The band gap on the k-point mesh and volume per atom of 10 crystals of space group C2/c that contain oxygen were computed in VASP 6.6.1 at the PBE+U level and are listed here. Zero stands for any gap under 0.1 eV.

```
crystal	gap on the k-point mesh (eV)	volume per atom (Å³)
Li2MnSi2O6	3.4	12.42
LaMn2O4	1.5	13.24
VCrO2F2	0.9	14.48
Ta2Mn3O8	3.4	13.55
Na4Li2Co3O6	1.2	12.56
BaSrNiO3	2.8	16.46
TlFePO4	3.6	16.19
MgCrFeO4	2.5	10.98
V2S2O11	2.0	13.58
NaVGe2O6	2.0	12.21
```

- The largest volume per atom in the table belongs to BaSrNiO3, at 16.46 Å³, and the smallest to MgCrFeO4, at 10.98 Å³.
- The volume per atom and the band gap on the k-point mesh vary here without an evident connection.
- The volume per atom barely differs between Li2MnSi2O6 (12.42 Å³) and NaVGe2O6 (12.21 Å³), while the band gap on the k-point mesh does: 3.4 eV against 2.0 eV.